Calculated volume per atom, maximum zone-centre phonon frequency without LO shift and minimum optical phonon frequency of crystals of space group Amm2 that contain antimony

Calculations with PET-MAD-S 1.6 in UPET gave the volume per atom, maximum zone-centre phonon frequency without LO shift and minimum optical phonon frequency of 9 crystals of space group Amm2 that contain antimony, which are collected in this table.

```json
[
  {"crystal": "GaIn3Sb3As", "volume per atom (Å³)": 31.73, "max. phonon at Γ, no LO shift (cm⁻¹)": 205.9, "min. optical phonon at Γ (cm⁻¹)": 36.0},
  {"crystal": "GaIn3Sb3P", "volume per atom (Å³)": 30.96, "max. phonon at Γ, no LO shift (cm⁻¹)": 290.0, "min. optical phonon at Γ (cm⁻¹)": 37.4},
  {"crystal": "Al3InSb4", "volume per atom (Å³)": 30.80, "max. phonon at Γ, no LO shift (cm⁻¹)": 320.4, "min. optical phonon at Γ (cm⁻¹)": 33.8},
  {"crystal": "Al2GaInSb4", "volume per atom (Å³)": 30.70, "max. phonon at Γ, no LO shift (cm⁻¹)": 314.1, "min. optical phonon at Γ (cm⁻¹)": 33.2},
  {"crystal": "GaIn3Sb3N", "volume per atom (Å³)": 27.77, "max. phonon at Γ, no LO shift (cm⁻¹)": 456.0, "min. optical phonon at Γ (cm⁻¹)": 37.3},
  {"crystal": "Al3BSb4", "volume per atom (Å³)": 26.50, "max. phonon at Γ, no LO shift (cm⁻¹)": 466.5, "min. optical phonon at Γ (cm⁻¹)": 46.1},
  {"crystal": "Al2Ga2SbP3", "volume per atom (Å³)": 22.44, "max. phonon at Γ, no LO shift (cm⁻¹)": 408.9, "min. optical phonon at Γ (cm⁻¹)": 54.0},
  {"crystal": "AlGa3SbP3", "volume per atom (Å³)": 22.40, "max. phonon at Γ, no LO shift (cm⁻¹)": 444.3, "min. optical phonon at Γ (cm⁻¹)": 56.6},
  {"crystal": "Ta2NbSbO10", "volume per atom (Å³)": 17.02, "max. phonon at Γ, no LO shift (cm⁻¹)": 1032.8, "min. optical phonon at Γ (cm⁻¹)": 50.3}
]
```

In most cases, a larger volume per atom went with a lower minimum optical phonon frequency. One counterexample was GaIn3Sb3As, whose volume per atom of 31.73 Å³ was larger than that of Al2GaInSb4, at 30.70 Å³. Its minimum optical phonon frequency, 36.0 cm⁻¹, was nevertheless higher than the 33.2 cm⁻¹ found for Al2GaInSb4.